Listed in this table are 18 crystals that contain boron, together with their band gap and formation energy. All values were calculated with vdW-DF-cx using SIESTA 5.4.2.

| crystal | structure | band gap (eV) | formation energy (eV/atom) |
|---|---|---|---|
| In4BSb4As | R3m | 0.00 | 0.1535 |
| InBN2 | P-6m2 | 0.00 | 0.9766 |
| Cu4BN2Cl | P4/mmm | 0.00 | 0.0533 |
| CrBC | R-3m | 0.00 | 0.2796 |
| InB3Sb4 | P-43m | 0.00 | 0.5140 |
| BSbN2 | P-6m2 | 0.00 | 1.2702 |
| InB2N3 | Cm | 0.00 | -0.6004 |
| SnB4C2 | R3m | 0.00 | 0.7442 |
| In4B2Sb2AsP3 | Cm | 0.00 | 0.0635 |
| ScB2N3 | Cm | 0.33 | -1.3616 |
| B4SbAs2P | R3m | 0.55 | 0.0449 |
| AlB2N3 | Cm | 1.57 | -1.1486 |
| ZrBN2Cl | I-4m2 | 2.49 | -1.4458 |
| HfBN2Cl | I-4m2 | 2.82 | -1.4573 |
| AlGaB2N4 | Amm2 | 3.09 | -1.0978 |
| InB3N4 | P-43m | 3.39 | -0.5602 |
| BN | zinc blende | 4.51 | -1.6268 |
| BN | wurtzite | 5.23 | -1.6046 |

As a rule, the formation energy and the band gap move in opposite directions in this table, although individual crystals may depart from this. An exception is found in InB3N4 and ScB2N3. The formation energy of InB3N4 is higher (-0.5602 eV/atom against -1.3616 eV/atom), but its band gap, at 3.39 eV, is larger than that of ScB2N3, at 0.33 eV. The values of formation energy lie between -1.6268 eV/atom, found for BN (zinc blende), and 1.2702 eV/atom, found for BSbN2. The mean formation energy is 0.4092 eV/atom for the 5 crystals that contain antimony, as against -0.6807 eV/atom for the rest of the table.